# On the lattice parameter a, band gap and density of crystals of space group Fm-3m that contain oxygen

The table below lists the lattice parameter a, band gap and density of 12 crystals of space group Fm-3m that contain oxygen, as calculated with RPBE in SIESTA 5.4.2. Unlike the other columns, the mean atomic mass was taken from the formula rather than calculated.

```
crystal    a (Å)  band gap (eV)  density (g/cm³)  mean atomic mass (u)
Ba2LaNbO6   8.83            2.9            5.817                    60
Ba2TiSnO6   8.30            2.2            6.236                    54
Ba2YNbO6    8.59            2.9            5.796                    55
Ba2ZrHfO6   8.51            3.2            6.905                    64
Ba2ZrSnO6   8.50            3.2            6.272                    58
Ba2TaAlO6   8.09            3.5            7.250                    58
Ba2HfTiO6   8.29            2.3            6.963                    60
Ba2SnPbO6   8.70            0.0            7.034                    70
Ba2ScNbO6   8.37            2.6            5.769                    51
K2NbSbO6    8.14            1.4            4.783                    39
Ba2LaPO6    8.36            4.3            6.153                    54
Ba2NbAlO6   8.10            2.9            6.130                    49
```

Across these crystals, the band gap varied without any evident pattern with respect to the density. No crystal in the table exceeded Ba2LaPO6 in band gap (4.3 eV), and none fell below Ba2SnPbO6 (0.0 eV).